Band gap, electron affinity and ionisation energy across films that contain oxygen

Using VASP and r2SCAN+rVV10, the band gap, electron affinity and ionisation energy were calculated for 11 films that contain oxygen, as listed in the table below. All calculations start from structures that had already been relaxed with r2SCAN.

```
crystal           crystal structure    film  band gap (eV)  electron affinity (eV)  ionisation energy (eV)
ZrGeO4(010)                    Cmmm  10.0 Å          1.179                     6.0                     7.2
TiO2(100)                    rutile   6.9 Å          2.542                     5.6                     8.1
CdO(11-20)                 wurtzite   3.6 Å          1.488                     4.4                     5.9
CaMoO4(001)                  I4_1/a   5.7 Å          4.042                     3.6                     7.7
ScAl2GaO6(10-10)              P-3m1  10.9 Å          2.964                     3.3                     6.3
MgZnO2(11-20)                  P3m1   8.2 Å          2.574                     3.3                     5.8
Al2CO(11-20)                  P-6m2   3.5 Å          2.503                     3.2                     5.7
ThSeO(100)                   P4/nmm  10.0 Å          1.821                     2.7                     4.5
Sc2HfGeO7(010)                   Cm  13.2 Å          4.419                     2.5                     6.9
Bi2O3(100)                   P2_1/c  10.8 Å          2.785                     1.9                     4.7
LaOF(0001)                     R-3m  13.4 Å          4.445                     1.4                     5.8
```

The largest electron affinity belongs to ZrGeO4(010), and the smallest to LaOF(0001). The ionisation energy mostly rises along with the electron affinity. MgZnO2(11-20) and Sc2HfGeO7(010) go against this: MgZnO2(11-20) has an electron affinity of 3.3 eV and Sc2HfGeO7(010) one of 2.5 eV, but the ionisation energy is 5.8 eV for MgZnO2(11-20) and 6.9 eV for Sc2HfGeO7(010), so that of MgZnO2(11-20) is lower.